# Computed net spin moments per atom of crystals of space group Pmc2_1

Let's look at 7 crystals of space group Pmc2_1. We use FLEUR with WC to calculate their net spin moments per atom, and the table sums them up. We take the crystal structures as relaxed beforehand with PBEsol, and compute everything here on top of them. One column is not a calculated result: the mean atomic mass, which we read off the formula.

```
crystal  mean atomic mass (u)  net moment per atom (μB)
CrFeAs2                 64.42                     0.540
MnFeB2                  33.10                     0.774
CrFeB2                  32.37                     0.463
VPdPtSi                 95.13                     0.304
FeCoB2                  34.10                     0.251
FeMoB2                  43.35                     0.351
CrRuAs2                 75.73                     0.572
```

Sorting by mean atomic mass doesn't sort the crystals by net spin moment per atom in any clear way.